# Computed ionisation energy and band gap for films with (100) faces

Calculation setup: rVV10, code VASP 6.6.1. The table gives ionisation energy and band gap for 7 films with (100) faces. All calculations use structures relaxed previously with r2SCAN.

```
crystal	crystal structure	film	ionisation energy (eV)	band gap (eV)
Ba2SnPbO6(100)	I4/m	11.8 Å	6.047	0.233
SrBrF(100)	P4/nmm	8.3 Å	6.019	3.998
Ag3PSe4(100)	Pmn2_1	7.8 Å	5.544	1.303
Zn3TeSeS(100)	Imm2	4.0 Å	5.256	1.737
AlGa2Sb3(100)	Imm2	4.3 Å	4.966	0.998
Si3Sn(100)	Pmn2_1	8.1 Å, H-capped	4.818	1.182
YSc4N5(100)	C2/m	18.6 Å	4.078	0.346
```

Of all entries, Ba2SnPbO6(100) has the highest ionisation energy, at 6.047 eV. YSc4N5(100) has the lowest, at 4.078 eV. Band gap and ionisation energy show no clear relation in this table.